The table lists the lattice parameter a and electron–phonon coupling constant of 6 crystals with the Heusler structure that contain molybdenum, calculated with PBEsol in ABINIT 10.8.3.

```json
[
  {"crystal": "Ti2AlMo", "a (Å)": 6.29, "electron–phonon coupling λ": 0.44},
  {"crystal": "Ti2RuMo", "a (Å)": 6.17, "electron–phonon coupling λ": 0.49},
  {"crystal": "TaNbMo2", "a (Å)": 6.39, "electron–phonon coupling λ": 0.27},
  {"crystal": "NbWMo2", "a (Å)": 6.33, "electron–phonon coupling λ": 0.28},
  {"crystal": "Ta2WMo", "a (Å)": 6.40, "electron–phonon coupling λ": 0.28},
  {"crystal": "TaWMo2", "a (Å)": 6.34, "electron–phonon coupling λ": 0.28}
]
```

At the two ends of the range in electron–phonon coupling constant stand Ti2RuMo, with 0.49, and TaNbMo2, with 0.27. Crystals with a larger lattice parameter a tend to have a smaller electron–phonon coupling constant. An exception is Ta2WMo. With a larger lattice parameter a than TaNbMo2 (6.40 Å and 6.39 Å), it has the larger electron–phonon coupling constant (0.28 and 0.27).